**Calculated heat capacity at 300 K, basal-plane lattice thermal conductivity at 300 K and elastic constant C11 for crystals that contain oxygen**

Here are 12 crystals that contain oxygen, each with its heat capacity at 300 K, basal-plane lattice thermal conductivity at 300 K and elastic constant C11 as calculated by PBEsol. The calculations were run in VASP 6.6.1.

```
crystal,structure,isobaric heat capacity at 300 K (J/(K·mol of atoms)),basal-plane lattice thermal conductivity at 300 K (W/(m K)),C11 (GPa)
LiIO3,P6_3,20.1,2,96.4
LiNbO3,R3c,19.3,4,202.1
InAgO2,P6_3/mmc,20.8,15,170.8
GeO2,P4_12_12,17.9,5,46.0
LuPO4,I4_1/amd,16.8,13,293.9
CoAgO2,P6_3/mmc,18.8,78,308.9
RbLaO2,R-3m,23.1,6,158.2
CdGeO3,R-3,19.4,8,304.9
GaInO3,P6_3/mmc,19.6,22,278.9
AlBO3,R-3c,14.3,43,506.8
Rb2HgO2,I4/mmm,23.5,2,36.5
ScBO3,R-3c,16.0,16,339.2
```

There is a general tendency in the table for a higher elastic constant C11 to go along with a lower heat capacity at 300 K. The tendency does not hold everywhere. Compared with GeO2, GaInO3 has a higher elastic constant C11 (278.9 GPa against 46.0 GPa) but a higher heat capacity at 300 K (19.6 J/(K·mol of atoms) against 17.9 J/(K·mol of atoms)).